## Calculated electron affinity, minimum direct gap, surface energy and mean nearest-neighbour distance of films that contain phosphorus

The table below lists the electron affinity, minimum direct gap, surface energy and mean nearest-neighbour distance of 15 films that contain phosphorus, all calculated with PBE in GPAW.

```
crystal          crystal structure    film  electron affinity (eV)  minimum direct gap (eV)  surface energy (J/m²)  mean nearest-neighbour distance (Å)
AlP(110)               zinc blende  17.5 Å                    4.52                      1.6                  0.901                                2.368
Al2InAs2P(100)                Imm2   4.1 Å                    3.65                      2.0                  0.530                                2.406
BaCd2P2(11-20)               P-3m1   8.9 Å                    3.15                      0.7                  0.559                                2.737
Ga2AsP(100)                 Pmn2_1   7.9 Å                    3.97                      1.3                  0.625                                2.404
YPbPSe(110)                 P4/mmm  11.8 Å                    3.27                      0.2                  0.340                                2.843
AlInSbP(11-20)                 R3m   6.5 Å                    4.63                      0.6                  0.572                                2.487
AlInAsP(11-20)                 R3m   6.2 Å                    4.74                      0.5                  0.606                                2.453
BaZnPF(100)                 P4/nmm   6.3 Å                    2.89                      0.9                  0.619                                2.478
Al3InP4(11-20)                P3m1   7.9 Å                    3.79                      1.9                  0.677                                2.368
NaSrP(10-10)                 P-62m   6.7 Å                    2.46                      0.4                  0.698                                2.898
Al3BP4(010)                     Cm   7.4 Å                    3.97                      1.6                  0.624                                2.156
Al4InAs2P3(010)                 Cm   6.0 Å                    4.94                      0.7                  0.779                                2.401
Al2AsP(11-20)                 P3m1   6.0 Å                    4.46                      1.4                  0.754                                2.378
Na3PSe4(100)               P-42_1c  18.4 Å                    4.07                      1.3                  0.214                                2.517
AlIn2AsP2(010)                Imm2  12.4 Å                    3.97                      1.2                  0.603                                2.459
```

Where the mean nearest-neighbour distance is larger, the minimum direct gap is usually smaller. An exception to watch for is Na3PSe4(100). Its mean nearest-neighbour distance of 2.517 Å is above the 2.453 Å of AlInAsP(11-20), and still its minimum direct gap (1.3 eV) is larger than that of AlInAsP(11-20) (0.5 eV).

Al2InAs2P(100) and Al2AsP(11-20) are another exception: Al2InAs2P(100) has the larger mean nearest-neighbour distance (2.406 Å against 2.378 Å), yet its minimum direct gap is larger (2.0 eV against 1.4 eV). The largest minimum direct gap belongs to Al2InAs2P(100), with 2.0 eV, and the smallest minimum direct gap to YPbPSe(110), with 0.2 eV.